# The density of states near the Fermi level and distance to the site's neighbours of antimony-doped crystals

Here I collect 10 antimony-doped crystals and give their density of states near the Fermi level and distance to the site's neighbours, each calculated with rev-vdW-DF2 using VASP.

| crystal | crystal structure | defect | DOS within 0.4 eV of the Fermi level (states/eV per atom) | mean distance to neighbours (Å) |
|---|---|---|---|---|
| FeI2 | CdI2 type | Sb-doped, cell of 24 atoms | 0.91 | 2.99 |
| SnTeS | P3m1 | Sb-doped, cell of 24 atoms | 0.51 | 2.87 |
| Nb2WMoS8 | P-6m2 | Sb-doped, cell of 36 atoms | 0.38 | 2.97 |
| NbMoSe2S2 | P3m1 | Sb-doped, cell of 24 atoms | 0.35 | 2.95 |
| GeSe2 | CdI2 type | Sb-doped, cell of 27 atoms | 0.31 | 2.72 |
| NbMoSe4 | P-6m2 | Sb-doped, cell of 24 atoms | 0.30 | 2.76 |
| TaSnSeS3 | Pm | Sb-doped, cell of 24 atoms | 0.28 | 2.70 |
| Pt2Se3S | Pm | Sb-doped, cell of 24 atoms | 0.27 | 2.70 |
| TiMoS4 | P-6m2 | Sb-doped, cell of 24 atoms | 0.27 | 2.58 |
| TaMoSe4 | P-6m2 | Sb-doped, cell of 24 atoms | 0.26 | 2.76 |

I find the largest distance to the site's neighbours for Sb-doped FeI2, 2.99 Å, and the smallest for Sb-doped TiMoS4, 2.58 Å. On the whole, the density of states near the Fermi level is higher where the distance to the site's neighbours is larger, though not in every case. The tendency does not hold for Sb-doped TaMoSe4 and Sb-doped TaSnSeS3. The distance to the site's neighbours of Sb-doped TaMoSe4 is 2.76 Å and that of Sb-doped TaSnSeS3 is 2.70 Å, but the density of states near the Fermi level of Sb-doped TaMoSe4, 0.26 states/eV per atom, is lower than the 0.28 states/eV per atom of Sb-doped TaSnSeS3. If I take the 3 crystals that contain niobium, their distances to the site's neighbours average 2.89 Å. For the rest of the table the average is 2.76 Å.